Calculated mean nearest-neighbour distance, density and band gap for crystals that contain sulfur

In this example, the unnamed code and r2SCAN were used to calculate the mean nearest-neighbour distance, density and band gap for 13 crystals that contain sulfur, and the results are collected in the table below. Keep in mind that the mean atomic mass needs no calculation of this kind, since the formula already fixes it.

| crystal | structure | mean atomic mass (u) | mean nearest-neighbour distance (Å) | density (g/cm³) | band gap (eV) |
|---|---|---|---|---|---|
| CuPtS2 | P4/mmm | 81 | 2.467 | 8.802 | 0.0 |
| AgGaS2 | Amm2 | 60 | 2.437 | 5.107 | 0.0 |
| NbS | WC type | 62 | 2.525 | 6.640 | 0.0 |
| Cu2GeS3 | Imm2 | 49 | 2.247 | 4.474 | 0.0 |
| CdHg2S3 | P3m1 | 102 | 2.557 | 6.536 | 0.2 |
| MgHg5S6 | Cm | 102 | 2.529 | 6.627 | 0.4 |
| Cd4Hg2Se5S | Cm | 106 | 2.626 | 6.207 | 0.5 |
| Zn2TeS | R3m | 73 | 2.415 | 5.034 | 0.8 |
| Ag10SbPS8 | Cm | 74 | 2.425 | 5.939 | 1.1 |
| Sc4SeS2O3 | C2 | 37 | 2.251 | 3.773 | 1.4 |
| In2TeS2 | I4_1md | 84 | 2.533 | 4.343 | 2.0 |
| MgZn3S4 | P3m1 | 44 | 2.345 | 3.561 | 2.9 |
| Li8S3O | Pm-3m | 14 | 2.251 | 1.736 | 3.6 |

Next, compare density and band gap. In this table, a higher density usually goes along with a smaller band gap. Not every pair follows it. Compare Cd4Hg2Se5S and Cu2GeS3: the density of Cd4Hg2Se5S is 6.207 g/cm³, that of Cu2GeS3 is 4.474 g/cm³, but for the band gap we find 0.5 eV for Cd4Hg2Se5S and 0.0 eV for Cu2GeS3, so the band gap of Cd4Hg2Se5S is larger.